## Films that contain niobium: work function and density of states near the Fermi level

I ran 8 films that contain niobium through VASP 6.6.1 at the PW91 level. The table gives their work function and density of states near the Fermi level. The structures were relaxed with PBEsol before these calculations.

```
crystal         crystal structure                     film  work function (eV)  DOS within 0.2 eV of the Fermi level (states/eV per atom)
Ta2NbC3(10-11)              P-62m                   10.0 Å                 4.8                                                       0.38
TiNbCu2(100)                 P2/m                    9.6 Å                 3.8                                                       1.10
NbSi2(0001)                P6_222                    6.6 Å                 4.1                                                       0.90
TaNbC2(11-20)               P-6m2                    7.6 Å                 3.8                                                       0.41
TiNbGe2(010)                 Cmmm                    7.0 Å                 4.0                                                       0.77
Nb2CN(11-20)                 P3m1                    4.9 Å                 3.9                                                       0.36
TiTa3Nb2(010)                   –  14 Å, Ti at the surface                 4.6                                                       1.52
Nb2GaRh(110)                 Pmmm                    6.9 Å                 4.7                                                       0.82
```

In this set, density of states near the Fermi level and work function look unrelated.